### Crystals of space group Cmcm: calculated band gaps

This table gives band gaps for 8 crystals of space group Cmcm. The values are not measured. They were calculated with optB88-vdW, using SIESTA. Before these calculations, the structures had been relaxed with PBE, which is a different method. Unlike the other columns, the mean atomic mass is fixed by the formula and needs no calculation.

| crystal | mean atomic mass (u) | band gap (eV) |
|---|---|---|
| Zr3BiN | 99.33 | 0.000 |
| Zr3VN | 67.72 | 0.000 |
| LaLu2NbO7 | 63.07 | 2.730 |
| Zr3AlN | 62.93 | 0.000 |
| LaY2NbO7 | 47.42 | 2.930 |
| LaTi2NbO7 | 39.96 | 0.000 |
| LaNbAl2O7 | 36.16 | 3.313 |
| Al2SiO5 | 20.26 | 5.455 |

LaLu2NbO7 and Zr3AlN have nearly the same mean atomic mass (63.07 u and 62.93 u), but clearly different band gaps (2.730 eV and 0.000 eV). When the crystals are compared by mean atomic mass, those with a higher mean atomic mass mostly have a smaller band gap. Compare LaLu2NbO7 and LaTi2NbO7. LaLu2NbO7 has the higher mean atomic mass, 63.07 u against 39.96 u. Its band gap, however, is larger: 2.730 eV against 0.000 eV. If we take the 5 crystals that contain oxygen, their average band gap is 2.886 eV. The remaining crystals average 0.000 eV.